The table below collects the elastic constant C12, maximum zone-centre phonon frequency without LO shift and shear modulus of 11 crystals with the Heusler structure, all of them calculated with PBEsol in Quantum ESPRESSO.

| crystal | C12 (GPa) | max. phonon at Γ, no LO shift (cm⁻¹) | shear modulus (GPa) |
|---|---|---|---|
| AlRu2Mo | 216.68 | 318 | 95 |
| Cs2IBr | 7.45 | 70 | 7 |
| ScInPd2 | 124.24 | 215 | 43 |
| TiTaMo2 | 168.20 | 270 | 49 |
| YAlAg2 | 85.56 | 202 | 21 |
| LiAl2Pt | 112.97 | 431 | 68 |
| LiAlCu2 | 89.97 | 442 | 48 |
| YInPd2 | 103.85 | 175 | 34 |
| NbGaFe2 | 163.20 | 281 | 124 |
| VAlFe2 | 137.60 | 391 | 149 |
| MgInAg2 | 79.75 | 208 | 25 |

Comparing the elastic constant C12 with the shear modulus, one finds that the two mostly rise together, a higher elastic constant C12 going with a higher shear modulus in most of the table. The tendency does not hold everywhere. Compared with VAlFe2, AlRu2Mo has the higher elastic constant C12 (216.68 GPa against 137.60 GPa) but a shear modulus that is lower, 95 GPa against 149 GPa. The highest elastic constant C12 in the table belongs to AlRu2Mo and the lowest to Cs2IBr, the two values being 216.68 GPa and 7.45 GPa.